We calculate the density of states near the Fermi level and Fermi velocity of 6 crystals of space group Cmmm that contain tungsten. We use r2SCAN and run the calculations in VASP. The table below shows the results. The crystal structures come from an earlier relaxation with PBEsol. The formula fixes the mean atomic mass. The calculations do not produce it.

```
crystal  mean atomic mass (u)  DOS within 0.2 eV of the Fermi level (states/eV per atom)  mean Fermi velocity (×10⁵ m/s)
WMo                     139.9                                                      0.476                           8.254
MnW                     119.4                                                      0.764                           4.869
MgW                     104.1                                                      0.497                           5.331
TaW                     182.4                                                      0.709                           6.629
NbW                     138.4                                                      0.585                           7.828
TiW                     115.9                                                      1.275                           4.323
```

TiW has the highest density of states near the Fermi level in the table, at 1.275 states/eV per atom. WMo has the lowest, at 0.476 states/eV per atom. As a rule, a higher density of states near the Fermi level comes with a lower Fermi velocity. The rule is a tendency, not a law. MgW has a density of states near the Fermi level of 0.497 states/eV per atom and a Fermi velocity of 5.331 ×10⁵ m/s. TaW has a higher density of states near the Fermi level, 0.709 states/eV per atom. Its Fermi velocity, 6.629 ×10⁵ m/s, is nonetheless higher. This pair goes against the trend.